# Poisson's ratio, lattice parameter c and longitudinal speed of sound of crystals of space group P1 that contain nitrogen from calculation

Below are 7 crystals of space group P1 that contain nitrogen. Their Poisson's ratio, lattice parameter c and longitudinal speed of sound come from PET-OMat-S calculations carried out in UPET 0.3.1.

```
crystal,Poisson's ratio,c (Å),longitudinal speed of sound (km/s)
ZrHf2Si3N8,0.2920,5.82,6.35
Mg3ZnSi4N8,0.2382,6.45,9.52
Si9Ge3N16,0.2533,7.94,9.88
HfSi4GeN8,0.2863,5.84,7.53
Zn4Si2GeSnN8,0.2593,6.48,7.17
Zn5CdW2N8,0.3146,6.65,5.30
Mg4SiGeSn2N8,0.2646,6.80,7.26
```

Of all entries, Zn5CdW2N8 has the highest Poisson's ratio (0.3146) and Mg3ZnSi4N8 has the lowest (0.2382). Comparing any two crystals, the one with the higher Poisson's ratio usually has the lower longitudinal speed of sound. HfSi4GeN8 and Zn4Si2GeSnN8 go against this tendency: HfSi4GeN8 has the higher Poisson's ratio (0.2863 against 0.2593), yet its longitudinal speed of sound, 7.53 km/s, is higher than that of Zn4Si2GeSnN8, 7.17 km/s.